The table below lists the mean nearest-neighbour distance, formation energy and density of 11 crystals of three elements, all calculated with PBEsol in ABINIT.

```
crystal	mean nearest-neighbour distance (Å)	formation energy (eV/atom)	density (g/cm³)
LiBO2 (P2_1/c)	1.498	-2.43	2.2
NaAlO2 (P4_12_12)	1.894	-2.60	2.7
ScPO4 (I4_1/amd)	1.643	-3.01	3.7
Mg3ZnO4 (P-6m2)	2.011	-2.38	3.8
TiAl2Cu (P-6m2)	2.627	-0.25	4.7
Y2Ti2O7 (Fd-3m)	2.011	-3.44	5.1
Al2TeSe (P4/mmm)	2.929	-0.03	5.3
Cu2AgI3 (I-4m2)	2.626	-0.29	5.9
YGaO3 (cubic perovskite)	2.050	-2.54	6.3
LuVO4 (I4_1/amd)	1.793	-3.06	6.4
MgHg2Te3 (P3m1)	2.808	-0.36	6.5
```

Broadly speaking, the mean nearest-neighbour distance and the formation energy rise together, though there are some exceptions. One exception concerns Y2Ti2O7 and LiBO2. The mean nearest-neighbour distance is larger for Y2Ti2O7 (2.011 Å) than for LiBO2 (1.498 Å), while the formation energy of Y2Ti2O7, at −3.44 eV/atom, is lower than that of LiBO2, at −2.43 eV/atom. The mean nearest-neighbour distance ranges from 1.498 Å for LiBO2 up to 2.929 Å for Al2TeSe.